Here we compare 12 sheets that contain aluminium by their electron affinity and ionisation energy. Every value comes from a PBEsol calculation in the unnamed code.

| crystal | electron affinity (eV) | ionisation energy (eV) |
|---|---|---|
| Al6Se5S | 4.0 | 5.94 |
| AlClO | 2.0 | 7.85 |
| AlHS2 | 3.5 | 5.38 |
| MgAl2H8 | 3.3 | 7.73 |
| AlHO2 | 1.4 | 5.71 |
| AlHSO | 2.3 | 5.66 |
| AlN | 2.4 | 5.42 |
| AlBr3 | 3.0 | 7.03 |
| Li3AlGa2S6 | 4.3 | 7.00 |
| AlInSe2 | 3.8 | 5.32 |
| GaAl3N4 | 2.5 | 5.41 |
| AlGaIn2Se4 | 3.8 | 5.36 |

Li3AlGa2S6 has the largest electron affinity in the table, 4.3 eV, while AlHO2 has the smallest, 1.4 eV. The ionisation energy and the electron affinity show no clear relation in this table. With an ionisation energy of 5.42 eV against 5.36 eV, AlN and AlGaIn2Se4 look alike, yet their electron affinities differ clearly: 2.4 eV for AlN, 3.8 eV for AlGaIn2Se4. On average, the electron affinity comes to 1.9 eV for the 3 crystals that contain oxygen and to 3.4 eV for the rest.